# Effective electron mass and band gap across a set of crystals of space group R3 that contain oxygen

For this report, 8 crystals of space group R3 that contain oxygen were studied. Their effective electron mass and band gap, as calculated with PBE in SIESTA, are shown in the table. Before these calculations, the crystal structures were relaxed with PBEsol, which is another method. Unlike the other columns, the mean atomic mass was not calculated in the runs but simply worked out from the formula.

| crystal | mean atomic mass (u) | electron mass (mₑ) | band gap (eV) |
|---|---|---|---|
| LiTa2AgO6 | 57.3 | 0.866 | 2.205 |
| NaTaNbAgO6 | 50.1 | 1.986 | 2.742 |
| YAlO3 | 32.8 | 0.598 | 4.140 |
| Sc3AlO6 | 25.8 | 2.391 | 4.375 |
| NiSnBi2O6 | 69.1 | 1.079 | 0.921 |
| LaScAlBiO6 | 51.6 | 0.490 | 2.934 |
| Na2TaNbO6 | 41.6 | 0.612 | 2.556 |
| Sc4AlGa3O12 | 30.4 | 0.555 | 4.000 |

- Among these crystals, the band gap is largest for Sc3AlO6 (4.375 eV) and smallest for NiSnBi2O6 (0.921 eV).
- The band gap and the mean atomic mass tend to move in opposite directions, so a larger band gap usually comes with a lower mean atomic mass.
- LaScAlBiO6 departs from this tendency: its band gap is larger than that of Na2TaNbO6 (2.934 eV against 2.556 eV), yet its mean atomic mass is higher (51.6 u against 41.6 u).
- The mean band gap is 3.862 eV for the 4 crystals that contain aluminium and 2.106 eV for the others.